For 12 crystals of space group P1, we calculated band gaps with r2SCAN as implemented in VASP, and the results are collected below. The structures used here had already been relaxed with PBEsol. The mean atomic mass in the table is not a calculated result: it follows directly from the chemical formula.

```
crystal	band gap (eV)	mean atomic mass (u)
Al2GaInSbAs3	1.063	73.13
Mg2WMoH4O10	4.573	27.36
HfSiSnO6	3.828	46.81
Si3Sn	0.000	50.74
Ga12BiSb2As3P6	0.146	70.82
Al5SbAs2P2	1.574	46.85
SiO2	6.288	20.03
In12BiSb2As3P6	0.000	93.37
Fe4SbAs3S4	0.844	58.18
Al12BiSb2As3P6	0.870	49.45
Y2Sc6AlGaN10	0.770	34.22
ScAl4Ga2InO12	3.925	29.96
```

Look at Al12BiSb2As3P6 0.870 eV, Ga12BiSb2As3P6 0.146 eV, In12BiSb2As3P6 0.000 eV: a single element moves down its group, and the band gap goes down every time. For most of these crystals, a larger band gap goes along with a lower mean atomic mass. Look at Al2GaInSbAs3 and Si3Sn to see that the rule is not strict: Al2GaInSbAs3 has a larger band gap (1.063 eV against 0.000 eV), but a higher mean atomic mass (73.13 u against 50.74 u).